Distance to the site's neighbours and change in volume per atom computed for a set of point defects in crystals that contain cadmium

This table gives computed distance to the site's neighbours and change in volume per atom for 17 point defects in crystals that contain cadmium. The calculations used PET-OMat-S as implemented in UPET.

| crystal | crystal structure | defect | mean distance to neighbours (Å) | change in volume (%) |
|---|---|---|---|---|
| NaCdO2 | R-3m | 25% Mn | 1.988 | -4.8 |
| CdTe | zinc blende | 12.5% Si | 2.635 | -3.3 |
| CdHgSeS | R3m | 14.3% Cu | 2.383 | -2.7 |
| CdCO3 | R-3c | 25% Ga | 2.232 | -2.2 |
| TiCd2SnO6 | R3 | Al-doped, cell of 40 atoms | 1.959 | -1.9 |
| CdCu2 | P6_3/mmc | 8.33% Ag | 2.946 | -0.5 |
| CdSnSe2 | P4/mmm | Al-doped, cell of 32 atoms | 2.682 | -0.2 |
| TaCd3 | P4/mmm | Ti-doped, +0.5% biaxial strain in the (001) plane, cell of 32 atoms | 3.024 | 0.2 |
| ZnCdSeS | P3m1 | Al-doped, cell of 36 atoms | 2.374 | 0.2 |
| Zn2Cd4Se3S3 | P3m1 | As-doped, cell of 36 atoms | 2.510 | 0.8 |
| CdCuF4 | I4/mcm | Cr-doped, cell of 24 atoms | 1.999 | 1.0 |
| Cd3TeS2 | P3m1 | Bi-doped, −3% biaxial strain in the (0001) plane, cell of 24 atoms | 2.855 | 1.1 |
| Mn3Cd2Te5 | R3m | In-doped, cell of 30 atoms | 2.909 | 1.2 |
| Mg2ZnCdO4 | P4mm | Al-doped, cell of 32 atoms | 1.910 | 2.1 |
| MgCdS2 | P3m1 | Te-doped, cell of 36 atoms | 2.764 | 2.1 |
| Zn2CdO3 | P6_3mc | S-doped, cell of 36 atoms | 2.308 | 2.8 |
| Li2ZnCdP2 | P-4m2 | 6.25% Pb | 2.768 | 4.0 |

The table gives no clear link between the change in volume per atom and the distance to the site's neighbours. The distance to the site's neighbours spans from 1.910 Å for Al-doped Mg2ZnCdO4 to 3.024 Å for Ti-doped TaCd3. The mean distance to the site's neighbours is 2.079 Å over the 5 crystals that contain oxygen. It is 2.654 Å over the remaining crystals.